### Table: minimum optical phonon frequency, birefringence and band gap of crystals of two elements

Calculated values of minimum optical phonon frequency, birefringence and band gap for 18 crystals of two elements are given below. All runs used PBEsol in the unnamed plane-wave code.

\begin{tabular}{lrrr}
\hline
crystal & min. optical phonon at Γ (cm⁻¹) & birefringence, extraordinary less ordinary index & band gap (eV) \\
\hline
CO2 (I-42d) & 345 & -0.0084 & 7.648 \\
Si3N4 (Fd-3m) & 309 & 0.0000 & 3.289 \\
CdF2 (fluorite) & 215 & 0.0000 & 2.944 \\
MgH2 (rutile) & 181 & 0.0120 & 3.479 \\
BaO2 (I4/mmm) & 161 & 0.0677 & 2.064 \\
Ga2O3 (R-3c) & 152 & -0.0312 & 2.695 \\
GeO2 (I-42d) & 143 & 0.0119 & 3.753 \\
MgH2 (Pa-3) & 135 & 0.0000 & 2.450 \\
ZnO2 (Pa-3) & 127 & 0.0000 & 2.223 \\
SiO2 (P3\_121) & 120 & 0.0104 & 5.719 \\
HfO2 (I4\_1/amd) & 113 & -0.0260 & 4.373 \\
La2O3 (Ia-3) & 75 & 0.0000 & 3.424 \\
CaF2 (P-62m) & 72 & -0.0168 & 6.997 \\
Hf3N4 (Fd-3m) & 63 & 0.0000 & 0.776 \\
Zr3N4 (I-43d) & 60 & 0.0000 & 1.457 \\
AcBr3 (P6\_3/m) & 58 & 0.0811 & 3.966 \\
GeSe2 (I-42d) & 47 & 0.0986 & 1.345 \\
SiO2 (P6\_222) & -64 & 0.0065 & 5.544 \\
\hline
\end{tabular}

In this table, knowing the minimum optical phonon frequency of a crystal said little about its birefringence. The birefringence was highest for GeSe2 (0.0986) and lowest for Ga2O3 (-0.0312).

Calculated with PBEsol, band gaps tend to fall below measured ones. A negative frequency in the phonon table stood for an imaginary frequency, which meant that the structure was not stable in this form.